For 10 crystals that contain zinc, the table gives the minimum direct gap and maximum zone-centre phonon frequency without LO shift obtained from LDA calculations in SIESTA.

\begin{tabular}{lrr}
\hline
crystal & minimum direct gap (eV) & max. phonon at Γ, no LO shift (cm⁻¹) \\
\hline
LiZnF3 (Pnma) & 4.4 & 530.60 \\
ZnF2 (rutile) & 3.9 & 545.72 \\
Mg2ZnO3 (I4/mmm) & 3.6 & 572.52 \\
ZnAl2S4 (spinel) & 2.3 & 456.88 \\
ZnIn2O4 (spinel) & 1.4 & 599.96 \\
Zn4Te2SeS (P-42m) & 1.1 & 308.57 \\
MgZnPI (P3m1) & 0.9 & 421.39 \\
ZnCd3Se4 (Pm) & 0.7 & 226.53 \\
NaZnAs (P4/nmm) & 0.6 & 247.95 \\
ZnHgS2 (R3m) & 0.5 & 343.11 \\
\hline
\end{tabular}

Taken over the whole table, a higher maximum zone-centre phonon frequency without LO shift is mostly found together with a larger minimum direct gap. An exception is LiZnF3 against ZnIn2O4: LiZnF3 has the larger minimum direct gap of the two (4.4 eV against 1.4 eV), yet its maximum zone-centre phonon frequency without LO shift of 530.60 cm⁻¹ is lower than that of ZnIn2O4 (599.96 cm⁻¹). Also at odds with the tendency are ZnCd3Se4 and ZnHgS2. With 0.7 eV against 0.5 eV, ZnCd3Se4 has the larger minimum direct gap, while its maximum zone-centre phonon frequency without LO shift is lower (226.53 cm⁻¹ compared with 343.11 cm⁻¹ for ZnHgS2). At 4.4 eV, the minimum direct gap of LiZnF3 is the largest in the set. That of ZnHgS2, 0.5 eV, is the smallest.